### Electron affinity, ionisation energy and minimum direct gap across films that contain gallium

For 10 films that contain gallium, the table gives the electron affinity, ionisation energy and minimum direct gap as calculated with PBE in CP2K. The calculations start from structures relaxed with LDA.

| crystal | crystal structure | film | electron affinity (eV) | ionisation energy (eV) | minimum direct gap (eV) |
|---|---|---|---|---|---|
| AlGaInN3(001) | P2_1 | 9.8 Å | 4.30 | 6.030 | 1.73 |
| GaInSb2(11-20) | P3m1 | 6.6 Å | 4.40 | 4.880 | 0.96 |
| GaAlP2(11-20) | P3m1 | 7.6 Å | 3.97 | 5.805 | 1.91 |
| Ga3AsP2(11-20) | P3m1 | 7.7 Å | 4.11 | 5.200 | 1.53 |
| AgGaS2(110) | I-42d | 5.9 Å | 4.17 | 5.910 | 1.76 |
| RbGaF4(100) | I-4m2 | 11.1 Å | 3.29 | 8.404 | 5.25 |
| Al2Ga3As2P3(11-20) | R3m | 7.8 Å | 4.25 | 5.414 | 1.54 |
| Ga5AsP2N2(11-20) | R3m | 3.6 Å | 3.44 | 5.652 | 2.28 |
| LiGaO2(11-20) | R-3m | 4.3 Å | 3.34 | 5.424 | 2.19 |
| GaInAsN(11-20) | R3m | 7.4 Å | 4.39 | 4.991 | 0.68 |

A higher ionisation energy largely goes together with a larger minimum direct gap, though not for every pair of crystals. AlGaInN3(001) departs from this trend: its ionisation energy is higher than that of Ga5AsP2N2(11-20) (6.030 eV against 5.652 eV), yet its minimum direct gap is smaller (1.73 eV against 2.28 eV). AgGaS2(110) also departs from the trend. It has the higher ionisation energy (5.910 eV against 5.424 eV for LiGaO2(11-20)), yet its minimum direct gap is smaller (1.76 eV against 2.19 eV).